Point defects in crystals that contain silicon: distance to the site's neighbours, change in volume per atom and density of states near the Fermi level

I ran PBEsol calculations in the unnamed code on 14 point defects in crystals that contain silicon to get their distance to the site's neighbours, change in volume per atom and density of states near the Fermi level. The table gives the results.

| crystal | crystal structure | defect | mean distance to neighbours (Å) | change in volume (%) | DOS within 0.4 eV of the Fermi level (states/eV per atom) |
|---|---|---|---|---|---|
| CoSi | CsCl type | 3.12% In | 2.58 | 2.2 | 0.715 |
| Nb5Si3 | P6_3/mcm | As-doped, cell of 32 atoms | 2.80 | 0.2 | 0.657 |
| TiMo3Si2C2 | P3m1 | 8.33% Fe | 1.95 | -1.2 | 0.529 |
| ThPd2Si2 | I4/mmm | Ni-doped, cell of 25 atoms | 2.37 | -1.1 | 0.502 |
| BaSi2 | CdI2 type | 16.7% Ta | 2.73 | -3.4 | 0.479 |
| Ti2PtIrSi4 | Pm | Mg-doped, cell of 32 atoms | 2.64 | 1.1 | 0.449 |
| CuRh2Si | Heusler | Pd-doped, cell of 32 atoms | 2.55 | 0.3 | 0.400 |
| CoSi2 | fluorite | Ti-doped, cell of 24 atoms | 2.52 | 3.4 | 0.307 |
| CoNiPt2Si4 | Pm | Al-doped, cell of 32 atoms | 2.58 | 1.8 | 0.279 |
| Pt2Si | P-62m | 5.56% Ge | 2.56 | 0.4 | 0.207 |
| SiGe2Pb | P-4m2 | Sb-doped, cell of 32 atoms | 2.71 | 2.6 | 0.178 |
| W3MoSi8 | P2/m | Mn-doped, cell of 24 atoms | 2.55 | -1.6 | 0.176 |
| SiSn | Cm | 12.5% Ga | 2.47 | -3.3 | 0.155 |
| SiGe3Sn2 | P3m1 | 12.5% In | 2.60 | -0.3 | 0.130 |

The distance to the site's neighbours and the change in volume per atom appear unrelated here.